### Lattice parameter a and Young's modulus for a set of crystals of space group P3m1 that contain selenium

Collected here are the lattice parameter a and Young's modulus of 12 crystals of space group P3m1 that contain selenium, as obtained from PBE calculations in the unnamed plane-wave code.

```
crystal      a (Å)  Young's modulus (GPa)
Cd2TeSe     4.5305                   36.3
Mg3Te2Se    4.4782                   35.9
Hg6TeSe5    4.4710                   35.1
CdHg2Se3    4.4142                   37.9
CdSn2Te2Se  4.3969                   43.3
SiPb3Se     4.3164                   16.2
Mg6TeSe4S   4.2800                   41.1
LiInTeSe    4.1160                   34.3
Zn6TeSe5    4.1022                   66.1
Zn2Hg2SeS3  4.0580                   53.9
Zn3HgSe2S2  4.0195                   62.5
CaTiSeO2    3.6302                  101.8
```

The Young's modulus spans from 16.2 GPa for SiPb3Se up to 101.8 GPa for CaTiSeO2. A tendency can be seen for the lattice parameter a to be smaller in crystals whose Young's modulus is higher. For Cd2TeSe and SiPb3Se the tendency does not hold. With 36.3 GPa, the Young's modulus of Cd2TeSe is higher than the 16.2 GPa of SiPb3Se, yet its lattice parameter a, 4.5305 Å, is larger than 4.3164 Å. In the comparison of CdHg2Se3 with LiInTeSe, the tendency is broken once more. Here CdHg2Se3 has the higher Young's modulus of the two, at 37.9 GPa against 34.3 GPa, whereas its lattice parameter a of 4.4142 Å is larger than the 4.1160 Å of LiInTeSe.